We calculate Fermi velocity and density of states near the Fermi level for 16 crystals of space group P4/mmm with r2SCAN, using VASP, and list them below. These calculations use structures relaxed earlier with LDA. The calculations do not produce the mean atomic mass. The formula determines it.

| crystal | mean atomic mass (u) | mean Fermi velocity (×10⁵ m/s) | DOS within 0.2 eV of the Fermi level (states/eV per atom) |
|---|---|---|---|
| HgPd | 153.50 | 10.42 | 0.24 |
| HfTa2Fe | 149.06 | 4.28 | 0.75 |
| HgCdTe2 | 142.05 | 6.99 | 0.41 |
| Zr2HfFe | 104.20 | 3.57 | 0.97 |
| HfTi2Fe | 82.52 | 3.31 | 0.90 |
| Sc2HfFe | 81.06 | 2.87 | 0.91 |
| CuPbO2 | 75.69 | 5.34 | 0.28 |
| WBrO2 | 73.94 | 5.80 | 0.44 |
| HfTiN2 | 63.59 | 7.91 | 0.38 |
| WClO2 | 62.82 | 6.49 | 0.32 |
| WO2F | 58.71 | 6.41 | 0.31 |
| Fe2CoNi | 57.33 | 3.06 | 0.95 |
| SeS | 55.52 | 15.09 | 0.45 |
| CdCuO2 | 51.99 | 6.55 | 0.18 |
| CaCuO2 | 33.91 | 6.95 | 0.17 |
| TiVCN | 31.21 | 5.18 | 0.50 |

Crystals with a higher Fermi velocity tend to have a lower density of states near the Fermi level. Not every pair follows the rule. The Fermi velocity of SeS is higher than that of CuPbO2, 15.09 ×10⁵ m/s against 5.34 ×10⁵ m/s, yet its density of states near the Fermi level, 0.45 states/eV per atom, is higher than that of CuPbO2, 0.28 states/eV per atom. Splitting the table gives a mean density of states near the Fermi level of 0.90 states/eV per atom for the 5 crystals that contain iron and 0.33 states/eV per atom for the rest.